Films with (001) faces: calculated mean nearest-neighbour distance and work function

For 16 films with (001) faces, the mean nearest-neighbour distance and work function were calculated with r2SCAN using the unnamed code, and the results are collected in the table below.

| crystal | crystal structure | film | mean nearest-neighbour distance (Å) | work function (eV) |
|---|---|---|---|---|
| Y(001) | fcc | 14.9 Å | 3.5078 | 2.69 |
| Ti2AlO5(001) | Cmcm | 9.7 Å | 1.8437 | 3.13 |
| CrAl(001) | P4/nmm | 11.6 Å | 2.4912 | 3.35 |
| Ta4NbC4(001) | I4/m | 8.9 Å | 2.1341 | 3.69 |
| Ti2Mo5(001) | C2/m | 13.9 Å | 2.6172 | 3.79 |
| Nb2W(001) | I4/mmm | 14.6 Å | 2.7587 | 3.88 |
| W(001) | bcc | 9.5 Å | 2.6599 | 4.11 |
| MgCu4P2(001) | P4_2/mnm | 3.7 Å | 2.2619 | 4.16 |
| Nb4O5(001) | P4_2/nmc | 4.8 Å | 2.0144 | 4.20 |
| Ni3SiGe2(001) | – | 9 Å, Si at the surface | 2.2910 | 4.43 |
| Al(001) | fcc | 8.1 Å | 2.8243 | 4.46 |
| NiSi(001) | Pnma | 11.3 Å | 2.2611 | 4.50 |
| RuO2(001) | rutile | 6.2 Å | 1.8580 | 4.51 |
| GaPt(001) | P2_13 | 7.5 Å | 2.5375 | 4.71 |
| RuW2Mo(001) | – | 9 Å, Ru at the surface | 2.6119 | 4.75 |
| IrO2(001) | Pa-3 | 7.3 Å | 1.9376 | 5.53 |

The largest work function in the table belongs to IrO2(001), at 5.53 eV, and the smallest to Y(001), at 2.69 eV. There is no obvious connection between the work function and the mean nearest-neighbour distance of these crystals. Al(001) and RuO2(001) have almost the same work function (4.46 eV and 4.51 eV) but clearly different values of mean nearest-neighbour distance (2.8243 Å and 1.8580 Å).